Calculated values of density of states near the Fermi level and defect formation energy are given below for 18 point defects in crystals that contain nitrogen. All were obtained with PBE in VASP.

| crystal | crystal structure | defect | DOS within 0.4 eV of the Fermi level (states/eV per atom) | defect formation energy (eV) |
|---|---|---|---|---|
| Al2Ga4PN5 | P3m1 | Ga vacancy (site 3 of 4), cell of 35 atoms | 0.1 | −0.7 |
| Sc5PN4 | R-3m | Sc vacancy (site 2 of 3), cell of 29 atoms | 0.1 | 5.9 |
| AlGaAsN | P3m1 | As vacancy, cell of 35 atoms | 0.1 | 0.0 |
| Ga2PN | R3m | Ga-on-P antisite, cell of 28 atoms | 0.2 | 2.2 |
| ZrHfCN | R3m | O interstitial, cell of 29 atoms | 0.2 | −0.3 |
| ZrHf3C3N | Pmmm | C vacancy (next to 6 Hf), cell of 31 atoms | 0.2 | 1.8 |
| Hf4C3N | Pm-3m | N vacancy, cell of 31 atoms | 0.2 | 3.8 |
| ZrHf3Nb2N6 | P3m1 | Nb vacancy (site 1 of 2), cell of 35 atoms | 0.3 | 0.5 |
| Ta2NbCN2 | Pm | Ta vacancy (3-fold site), cell of 35 atoms | 0.3 | 5.1 |
| TaW3N4 | Amm2 | W vacancy (site 1 of 3), cell of 23 atoms | 0.3 | −2.6 |
| Ta2WMoN4 | P-6m2 | Ta-on-W antisite, cell of 32 atoms | 0.3 | −2.0 |
| HfTi3CN3 | P4/mmm | Ti vacancy (next to 6 N), cell of 31 atoms | 0.3 | 3.1 |
| HfTi6N7 | C2/m | Ti vacancy (site 2 of 3), cell of 27 atoms | 0.3 | 3.1 |
| TaMoN2 | P-3m1 | Ta-on-Mo antisite (site 1 of 2), cell of 32 atoms | 0.4 | −1.0 |
| Ti4NbN5 | C2/m | N vacancy (next to 2 Nb and 4 Ti), cell of 29 atoms | 0.5 | 2.1 |
| Ta6CN2 | P312 | N vacancy (site 1 of 2), cell of 26 atoms | 0.5 | 3.5 |
| NbCrN | P4/nmm | Cr-on-Nb antisite, cell of 24 atoms | 0.5 | 1.7 |
| HfTiN | Pmn2_1 | Ti-on-Hf antisite, cell of 24 atoms | 0.5 | −0.1 |

Within this set, the density of states near the Fermi level cannot be inferred from the defect formation energy, as no clear relation between them is seen. The highest defect formation energy in the table is found for the Sc vacancy in Sc5PN4 (5.9 eV), the lowest for the W vacancy in TaW3N4 (−2.6 eV).

All defects are taken as neutral. Their energies refer to exchange of atoms with the pure elements.